# Films that contain yttrium: electron affinity and ionisation energy

For 20 films that contain yttrium, the electron affinity and ionisation energy were calculated with PBE. The calculations were done in CP2K. The table shows the results. The atomic positions and cells were relaxed with PBEsol beforehand.

| crystal | crystal structure | film | electron affinity (eV) | ionisation energy (eV) |
|---|---|---|---|---|
| YNbO4(100) | P2_1 | 10.2 Å | 4.175 | 6.934 |
| YAgTe2(100) | P-42_1m | 6.9 Å | 3.925 | 5.299 |
| YIn2Cu3O6(010) | C2/m | 15.2 Å | 3.769 | 4.532 |
| YTaO4(010) | P2/c | 10.8 Å | 3.476 | 7.644 |
| YSc2N3(001) | Immm | 9.8 Å | 3.460 | 3.605 |
| Y2CoAgBi2(11-20) | R3m | 4.6 Å | 3.407 | 3.538 |
| RbYCdAs2(010) | Cmc2_1 | 22.5 Å | 3.047 | 3.441 |
| YScN2(110) | P4/mmm | 9.4 Å | 3.012 | 3.072 |
| Y4TeSeC2(11-20) | – | 7 Å, Te at the surface | 2.939 | 3.640 |
| Y2TeO6(10-11) | R-3 | 4.9 Å | 2.934 | 5.746 |
| YScInN3(110) | I4mm | 7.0 Å | 2.799 | 3.700 |
| YSc2InN4(100) | I-4m2 | 11.6 Å | 2.713 | 3.728 |
| Y2Sc3N5(010) | Immm | 4.7 Å | 2.522 | 3.046 |
| Y2ScGaN4(11-20) | R3m | 8.2 Å | 2.444 | 3.111 |
| Y2HfGeO7(010) | Cm | 9.3 Å | 2.021 | 5.751 |
| YAlN2(11-20) | P3m1 | 3.4 Å | 1.914 | 3.693 |
| LaY3O6(010) | Cm | 3.7 Å | 1.829 | 4.588 |
| KY2AgO4(010) | C2/m | 8.6 Å | 1.794 | 4.285 |
| YAl2N3(110) | Cmc2_1 | 5.0 Å | 1.619 | 3.399 |
| LiYO2(010) | P2_1/c | 9.1 Å | 1.566 | 4.605 |

There is no obvious pattern linking the electron affinity to the ionisation energy in these data. Compare Y4TeSeC2(11-20) and Y2TeO6(10-11). Their electron affinity is almost the same, 2.939 eV and 2.934 eV. Their ionisation energy is not, with 3.640 eV for Y4TeSeC2(11-20) and 5.746 eV for Y2TeO6(10-11). Of the crystals in the table, 8 contain oxygen. Their mean ionisation energy is 5.511 eV. The mean ionisation energy of all others is 3.606 eV. Among these crystals, the ionisation energy is highest for YTaO4(010), with 7.644 eV. It is lowest for Y2Sc3N5(010), with 3.046 eV.